Calculated formation energy, band gap and volume per atom for crystals of space group R3

Table of formation energy, band gap and volume per atom, calculated with PBEsol in VASP, covering 11 crystals of space group R3.

```
crystal        formation energy (eV/atom)  band gap (eV)  volume per atom (Å³)
YAlGa2O6                           -2.620           3.23                  10.4
FeNiBi2O6                          -1.181           0.00                  11.3
Zr3HfZn4O12                        -2.663           3.63                  11.6
Zr3Si3N8                           -1.246           2.42                  11.7
NaLiVBiO6                          -1.764           1.12                  11.9
KLiBi2O6                           -1.187           0.31                  13.7
KNaTaNbO6                          -2.646           4.09                  14.0
GaAu4Sn                            -0.063           0.00                  18.5
Ba3Al3SiGe2H3                      -0.548           0.65                  20.5
AlGa5As4P2                         -0.350           0.82                  21.8
Al2Hg3S6                           -0.556           1.09                  24.0
```

There is a general tendency here for a larger band gap to go with a lower formation energy. Against the trend, AlGa5As4P2 has a formation energy of -0.350 eV/atom, higher than the -1.181 eV/atom of FeNiBi2O6, even though its band gap of 0.82 eV is larger than the 0.00 eV of FeNiBi2O6.

The same happens with Al2Hg3S6 against KLiBi2O6. Al2Hg3S6 shows the larger band gap, 1.09 eV to 0.31 eV, while its formation energy of -0.556 eV/atom is higher than the -1.187 eV/atom of KLiBi2O6. Averaged over the 3 crystals that contain bismuth, the band gap is 0.48 eV. The remaining crystals average 1.99 eV.